Here we compare 6 crystals that contain lanthanum in terms of their density of states near the Fermi level, band gap and maximum atomic spin moment. The values were computed with LDA, using CP2K 2026.2. All structures were first relaxed with r2SCAN and then used as they were. It should be kept in mind that the mean atomic mass follows from the formula alone and is not a computed result.

```
crystal	structure	mean atomic mass (u)	DOS within 0.2 eV of the Fermi level (states/eV per atom)	band gap (eV)	max. spin moment of an atom (μB)
LaSc2TiO6	R3	37.3	0.5	0.00	0.8
LaFeO3	R-3c	48.6	0.5	0.00	3.5
La2NiSnO6	P4/mmm	55.1	0.1	0.00	0.5
LaFe2BiO6	R3	55.6	0.6	0.00	3.7
LaNi5	P6/mmm	72.1	1.1	0.00	0.3
LaCo5	P6/mmm	72.3	1.7	0.00	1.6
```

The density of states near the Fermi level does not follow the maximum atomic spin moment in any recognisable way across this set. Of the crystals in the table, LaFe2BiO6 has the largest maximum atomic spin moment, at 3.7 μB, and LaNi5 the smallest, at 0.3 μB.